Crystals of space group Cm that contain nitrogen: bulk modulus, Young's modulus, Debye temperature and density

For 6 crystals of space group Cm that contain nitrogen, the bulk modulus, Young's modulus, Debye temperature and density were calculated with PET-MAD-S 1.6 in UPET and are given in the table.

```
crystal,bulk modulus (GPa),Young's modulus (GPa),elastic Debye temperature (K),density (g/cm³)
Ga5AsP2N2,103,157.64,454.70,5.13
YSc3InN5,176,303.38,678.52,5.53
Zr3Ti3C2N4,233,398.36,759.06,6.19
Zr3Hf2TiN6,216,333.39,560.29,9.10
Hf2Nb3CN4,241,344.86,536.97,10.26
Ta5NbN6,273,421.15,528.04,13.04
```

Of all entries, Ta5NbN6 has the highest density, at 13.04 g/cm³, and Ga5AsP2N2 the lowest, at 5.13 g/cm³. Crystals with a higher density mostly have a higher bulk modulus as well. The tendency fails for Zr3Hf2TiN6 and Zr3Ti3C2N4. Although Zr3Hf2TiN6 has the higher density (9.10 g/cm³ against 6.19 g/cm³), its bulk modulus is lower (216 GPa against 233 GPa).